**Electron affinity and ionisation energy across films with (110) faces**

The table lists electron affinity and ionisation energy for 9 films with (110) faces, all computed with MS2 in VASP. Geometries come from an earlier relaxation with PBEsol.

| crystal | crystal structure | film | electron affinity (eV) | ionisation energy (eV) |
|---|---|---|---|---|
| NaHO(110) | P2_1/m | 9.4 Å | 1.22 | 4.44 |
| Na3Bi(110) | Fm-3m | 5.4 Å | 2.86 | 2.97 |
| SiGe(110) | zinc blende | 17.7 Å, H-capped | 3.53 | 4.73 |
| Cu5I2Cl3(110) | – | 9 Å, I at the surface | 3.69 | 4.67 |
| CdTe(110) | – | 14 Å, Te at the surface | 3.85 | 5.37 |
| InCuSe2(110) | I-42d | 6.1 Å | 4.50 | 5.20 |
| NbBiTe4(110) | Imma | 5.7 Å | 4.59 | 4.65 |
| BC2N(110) | P222_1 | 10.2 Å | 4.95 | 5.60 |
| AlAs(110) | zinc blende | 6.0 Å | 5.09 | 5.58 |

Crystals with a larger electron affinity mostly have a higher ionisation energy too. Compare NbBiTe4(110) and SiGe(110): the electron affinity of NbBiTe4(110) is larger (4.59 eV against 3.53 eV), while its ionisation energy is lower (4.65 eV against 4.73 eV). At 5.09 eV, the electron affinity of AlAs(110) is the largest here. The electron affinity of NaHO(110), 1.22 eV, is the smallest.